What follows is a table of 9 crystals of space group I4/mmm, each given with its bulk modulus, formation energy and Young's modulus. None of these figures was measured: they come from calculations with MACE-MPA-0, carried out in MACE 0.3.16.

\begin{tabular}{lrrr}
\hline
crystal & bulk modulus (GPa) & formation energy (eV/atom) & Young's modulus (GPa) \\
\hline
Ti2N2O & 148.3 & -2.057 & 106.0 \\
Ti4NbN5 & 256.4 & -1.614 & 368.9 \\
Ti3Ru2 & 192.4 & -0.635 & 233.6 \\
MgAu2 & 94.1 & -0.478 & 69.9 \\
HfAl3 & 118.3 & -0.385 & 217.9 \\
Pd8Mo & 173.1 & -0.088 & 176.4 \\
Mg12In2CdAg & 38.7 & -0.077 & 42.5 \\
In3Sn & 33.5 & 0.009 & 11.7 \\
FeCo4 & 160.6 & 0.029 & 185.4 \\
\hline
\end{tabular}

As a rule, though not without exceptions, the bulk modulus rises with the Young's modulus. The trend fails for HfAl3 against Pd8Mo: HfAl3 leads in Young's modulus (217.9 GPa against 176.4 GPa), but its bulk modulus is lower (118.3 GPa against 173.1 GPa).

Of all the entries, Ti4NbN5 shows the highest Young's modulus and In3Sn the lowest: 368.9 GPa against 11.7 GPa. Averaged over the 3 crystals that contain titanium, the Young's modulus is 236.2 GPa. For the remainder, the average is 117.3 GPa.